# Calculated band gaps of crystals that contain silicon

We calculate the band gaps of 8 crystals that contain silicon with PBEsol+D3(BJ), using GPAW 26.7.0, and collect the results in the table below. The crystal structures were relaxed with r2SCAN before these calculations. Unlike the other columns, the mean atomic mass comes from the chemical formula, not from a calculation.

| crystal | band gap (eV) | mean atomic mass (u) |
|---|---|---|
| CdCuSiGeO6 (R3) | 0.0 | 37 |
| Si2GeSnO8 (P3) | 3.0 | 31 |
| Si4GeSn3 (P3m1) | 0.0 | 68 |
| SiGe5N8 (Pm) | 2.5 | 36 |
| Si7Ge2SnC2 (Cm) | 0.0 | 40 |
| Si3GeO8 (C2) | 4.9 | 24 |
| ZnSiO3 (R-3c) | 2.5 | 28 |
| SnSiO4 (P-42_1m) | 2.1 | 35 |

In general, a higher mean atomic mass goes with a smaller band gap in this table. Compare Si2GeSnO8 and ZnSiO3: the mean atomic mass is 31 u for Si2GeSnO8 and 28 u for ZnSiO3, while the band gap is 3.0 eV and 2.5 eV. So Si2GeSnO8 has the higher mean atomic mass but a larger band gap. Averaged over the 5 crystals that contain oxygen, the band gap comes to 2.5 eV. The other crystals give a mean of 0.8 eV. Band gaps from PBEsol+D3(BJ) usually come out smaller than measured ones. Calculations like these leave open whether every crystal in the list can be made, and some of them exist only on paper.